What follows are calculated formation energy and band gap for 14 crystals that contain oxygen. I did the calculations in VASP at the r2SCAN level. I added the mean atomic mass for comparison, but it comes straight from the formula rather than from the calculations.

| crystal | formation energy (eV/atom) | mean atomic mass (u) | band gap (eV) |
|---|---|---|---|
| SiGeO4 (I4_1md) | -2.3648 | 27.5 | 3.9 |
| HfSi3O8 (P-4m2) | -3.1397 | 32.6 | 5.2 |
| NaYCo4O8 (F-43m) | -1.8011 | 34.0 | 1.7 |
| V2GaInO8 (P2) | -2.2788 | 34.5 | 1.9 |
| KCdGeO3F (P-6m2) | -1.6140 | 41.6 | 1.5 |
| CrSbO3 (R3c) | -1.8216 | 44.4 | 2.5 |
| K2TaNbO6 (Pmm2) | -2.8884 | 44.8 | 2.2 |
| LaTiO3 (Pnma) | -3.5618 | 47.0 | 0.0 |
| LaMnO3 (cubic perovskite) | -3.0249 | 48.4 | 0.0 |
| HfSiGePbO8 (P-1) | -2.2674 | 51.2 | 1.8 |
| Rb2TaNbO6 (P4/mmm) | -2.7358 | 54.1 | 1.7 |
| Ba2GeSnO6 (P4/mmm) | -2.4410 | 56.2 | 0.7 |
| Ba2NbPbO6 (P4/mmm) | -2.6651 | 67.1 | 0.0 |
| TaIr2WO8 (Cmm2) | -1.7853 | 73.1 | 0.0 |

The spread in formation energy is set by KCdGeO3F, at -1.6140 eV/atom, and LaTiO3, at -3.5618 eV/atom. Formation energy and mean atomic mass don't seem to be connected here in any obvious way.

One caveat: calculations of this sort cannot confirm that every crystal here can be made, and some are only known on paper.